We calculated the net spin moment per atom and density of states near the Fermi level of 9 crystals that contain palladium with BLYP, using SIESTA 5.4.2. The results are collected in the table. The crystal structures had been relaxed with PBEsol before these calculations.

<table>
<tr><th>crystal</th><th>net moment per atom (μB)</th><th>DOS within 0.2 eV of the Fermi level (states/eV per atom)</th></tr>
<tr><td>Fe2PdPt (Pmmm)</td><td>1.6</td><td>0.63</td></tr>
<tr><td>Fe2CoPd5 (P4/mmm)</td><td>1.2</td><td>0.68</td></tr>
<tr><td>MnCoNiPd (Pmm2)</td><td>1.5</td><td>0.80</td></tr>
<tr><td>Co5Pd (R32)</td><td>1.4</td><td>0.88</td></tr>
<tr><td>VNiPd (P4/nmm)</td><td>0.3</td><td>0.96</td></tr>
<tr><td>FePd6Pt (P4/mmm)</td><td>0.6</td><td>1.08</td></tr>
<tr><td>CoPd (C2/m)</td><td>1.1</td><td>1.14</td></tr>
<tr><td>CoNiPd2 (P3m1)</td><td>0.8</td><td>1.21</td></tr>
<tr><td>NiPd (R-3m)</td><td>0.5</td><td>1.53</td></tr>
</table>

The net spin moment per atom and the density of states near the Fermi level mostly moved in opposite directions: where the net spin moment per atom was larger, the density of states near the Fermi level was usually lower. An exception to this was found in CoNiPd2 compared with VNiPd: 0.8 μB against 0.3 μB for the net spin moment per atom, which is larger for CoNiPd2, but 1.21 states/eV per atom against 0.96 states/eV per atom for the density of states near the Fermi level, which is higher for CoNiPd2.